Here are calculated values for 13 crystals of space group Pm, covering density, mean nearest-neighbour distance and minimum direct gap, obtained with PBEsol using VASP. The mean atomic mass is included for reference and follows from the formula, not from any calculation.

| crystal | density (g/cm³) | mean nearest-neighbour distance (Å) | mean atomic mass (u) | minimum direct gap (eV) |
|---|---|---|---|---|
| Pb2TeS | 7.7 | 2.881 | 144 | 0.481 |
| Zn3HgTe2Se2 | 6.3 | 2.522 | 101 | 0.201 |
| HfMoO5 | 6.3 | 1.878 | 51 | 0.827 |
| Ga4As3P | 5.0 | 2.403 | 67 | 0.688 |
| AlGa3SbAs3 | 5.0 | 2.478 | 73 | 0.274 |
| ZrHfTi2S8 | 4.7 | 2.465 | 52 | 0.414 |
| Cs2Y2S3O | 4.4 | 2.691 | 69 | 1.871 |
| ScAl4Ga3N8 | 4.4 | 1.913 | 30 | 3.023 |
| ZrSi3Ge2N8 | 4.3 | 1.778 | 31 | 2.419 |
| Si7Ge8Sn | 4.2 | 2.404 | 56 | 0.232 |
| Si5SnC6 | 4.1 | 1.898 | 28 | 1.094 |
| ZrSi5N8 | 3.6 | 1.753 | 25 | 2.700 |
| Al7BN8 | 3.3 | 1.808 | 19 | 4.246 |

Looking at the density, the extremes are Pb2TeS at 7.7 g/cm³ and Al7BN8 at 3.3 g/cm³. There is a general tendency for the density to be higher where the mean atomic mass is higher, with some exceptions. This does not hold for Cs2Y2S3O and HfMoO5: the mean atomic mass of Cs2Y2S3O is higher (69 u compared with 51 u), but its density is lower, 4.4 g/cm³ against 6.3 g/cm³. Even with heavier atoms, Cs2Y2S3O is less dense than HfMoO5, because the atoms in Cs2Y2S3O take up more room (25.94 Å³ per atom against 13.42 Å³). Density is mean atomic mass divided by volume per atom, so the volume difference is what decides it.